Crystals of space group I-4: lattice parameter a, formation energy and band gap

In this experiment 8 crystals of space group I-4 were calculated with SCAN in VASP, and their lattice parameter a, formation energy and band gap are set out below.

```
crystal       a (Å)  formation energy (eV/atom)  band gap (eV)
AlGaCuAgTe4  6.0763                      −0.310            0.3
ZrHf2TiO8    5.0006                      −3.739            3.8
BaWMoPbO8    5.5303                      −2.440            3.8
Ga2CdS4      5.5842                      −0.816            2.7
AlGaIn2N4    4.7304                      −0.600            1.3
AlPO4        4.9882                      −2.956            6.4
BaSrZrSnO6   5.8120                      −3.106            4.7
AlPS4        5.5771                      −0.724            2.8
```

The band gap and the formation energy broadly run against each other: crystals whose band gap is larger mostly have a lower formation energy. The tendency fails for AlPO4 relative to ZrHf2TiO8: the band gap is larger for AlPO4 (6.4 eV, as against 3.8 eV), whereas the formation energy is higher (−2.956 eV/atom, as against −3.739 eV/atom). AlGaCuAgTe4 shows the highest formation energy in the table (−0.310 eV/atom), ZrHf2TiO8 the lowest (−3.739 eV/atom).